## Results for crystals of space group R-3m: volume per atom and density

Listed below are the volume per atom and density of 11 crystals of space group R-3m. The numbers come from calculations with PET-OMAD-S as the method and UPET as the code. Unlike the other columns, the mean atomic mass needs no calculation. It is fixed by the chemical formula.

| crystal | volume per atom (Å³) | density (g/cm³) | mean atomic mass (u) |
|---|---|---|---|
| Ca2HN | 15.593 | 2.534 | 24 |
| Sr2HN | 19.125 | 4.130 | 48 |
| SiGe3 | 22.006 | 4.640 | 61 |
| Y | 31.124 | 4.743 | 89 |
| Ba2HN | 23.180 | 5.188 | 72 |
| CdSn3Se2S2 | 23.865 | 6.007 | 86 |
| In2SbAs | 24.968 | 7.088 | 107 |
| CdPb3Te2Se2 | 29.208 | 8.152 | 143 |
| Ti3W | 15.879 | 8.561 | 82 |
| Hf4TaC2N3 | 11.447 | 13.940 | 96 |
| HfWC2 | 11.085 | 14.470 | 97 |

In most pairs of crystals, the one with the higher mean atomic mass also has the higher density. The mean atomic mass of Y is higher than that of Ti3W, 89 u compared with 82 u, and still its density is lower: 4.743 g/cm³ for Y, 8.561 g/cm³ for Ti3W. Density is the mean atomic mass divided by the volume per atom. For Y the heavier atoms are outweighed by the larger volume, 31.124 Å³ compared with 15.879 Å³ for Ti3W, so Y ends up less dense. Another case of this kind involves In2SbAs and Hf4TaC2N3. Although In2SbAs has the higher mean atomic mass of the two, 107 u compared with 96 u, its density of 7.088 g/cm³ is lower than the value of 13.940 g/cm³ found for Hf4TaC2N3. Comparing In2SbAs with Hf4TaC2N3, the mean atomic mass is larger for In2SbAs, but the volume per atom is larger as well, 24.968 Å³ against 11.447 Å³. This is why In2SbAs is the less dense crystal. If only the 3 crystals that contain hydrogen are taken, the mean density is 3.951 g/cm³. For the crystals that remain it is 8.450 g/cm³.

Not all of the crystals here are known to be makeable. Some exist only on paper, and the calculations do not settle the question.